We compute the maximum zone-centre phonon frequency without LO shift, formation energy, elastic constant C11 and elastic constant C33 of 13 crystals of space group R3m that contain phosphorus with PET-OMAD-S, using UPET, and collect the results in the table.

```
crystal      max. phonon at Γ, no LO shift (cm⁻¹)  formation energy (eV/atom)  C11 (GPa)  C33 (GPa)
CdPbSbP                                    262.57                      0.2321         47      60.73
InBAsP                                     791.16                      0.0326        155      67.60
Ga3InSb3P                                  298.53                     −0.1238         90      96.76
GaIn3As3P                                  313.42                     −0.1942         99     112.49
Al2Ga3Sb3P2                                413.22                     −0.2321        104     116.92
GaTlAsP                                    327.27                     −0.0495        105     117.14
AlIn4AsP4                                  425.03                     −0.2514        111     122.22
AlGa3P4                                    439.00                     −0.4430        148     157.21
CuGePS                                     396.94                     −0.2550        133     170.29
InBSbP                                     678.57                      0.1086        134     171.03
GaBSbP                                     681.13                     −0.0526        167     192.93
AlGa3P3N                                   554.14                     −0.4021        174     197.58
AlBSbP                                     669.44                     −0.0886        163     200.75
```

Where the elastic constant C11 is higher, the maximum zone-centre phonon frequency without LO shift is usually higher too. An exception is AlGa3P3N, whose elastic constant C11 of 174 GPa is higher than that of InBAsP (155 GPa), while its maximum zone-centre phonon frequency without LO shift, 554.14 cm⁻¹, is lower than that of InBAsP, 791.16 cm⁻¹. The 4 crystals that contain boron have a mean elastic constant C11 of 155 GPa, the others one of 112 GPa. The table places AlGa3P3N at the top in elastic constant C11, with 174 GPa, and CdPbSbP at the bottom, with 47 GPa. The elastic constant C11 in the series AlBSbP 163 GPa, GaBSbP 167 GPa, InBSbP 134 GPa rises at some steps and falls at others.